## Table of outward shift of the neighbours and defect formation energy for gallium vacancies in crystals that contain phosphorus

Each row is one of 9 gallium vacancies in crystals that contain phosphorus. The columns hold the outward shift of the neighbours and defect formation energy. We calculated them in Quantum ESPRESSO with PBE.

| crystal | crystal structure | defect | mean outward shift of neighbours (Å) | defect formation energy (eV) |
|---|---|---|---|---|
| Al2Ga4PN5 | P3m1 | Ga vacancy (site 3 of 4), cell of 35 atoms | −0.29 | −0.692 |
| Ga3SbAsP | P3m1 | Ga vacancy (next to 3 As and 1 Sb), cell of 23 atoms | −0.28 | 2.321 |
| Al2GaAs2P | P3m1 | Ga vacancy, cell of 23 atoms | −0.15 | 3.326 |
| GaInAsP | R3m | Ga vacancy, cell of 27 atoms | −0.21 | 3.629 |
| AlGa2As2P | I-4m2 | Ga vacancy, +2% biaxial strain in the (001) plane, cell of 29 atoms | −0.09 | 3.906 |
| Ga2AsP | R3m | Ga vacancy (next to 1 As and 3 P), cell of 27 atoms | −0.14 | 3.970 |
| GaInP2 | P-4m2 | Ga vacancy, cell of 31 atoms | −0.12 | 4.320 |
| Al2Ga3P5 | R3m | Ga vacancy (site 1 of 3), cell of 29 atoms | −0.15 | 4.326 |
| Ga3PO7 | R3m | Ga vacancy, cell of 32 atoms | 0.06 | 9.516 |

In most cases a higher defect formation energy goes with a larger outward shift of the neighbours. The Ga vacancy in Al2Ga3P5 and the Ga vacancy in AlGa2As2P break the pattern. The Ga vacancy in Al2Ga3P5 has the higher defect formation energy, at 4.326 eV against 3.906 eV. Its outward shift of the neighbours, −0.15 Å, is smaller than the −0.09 Å of the Ga vacancy in AlGa2As2P.

Each defect is neutral. Its energy is counted for atoms exchanged with the pure elements.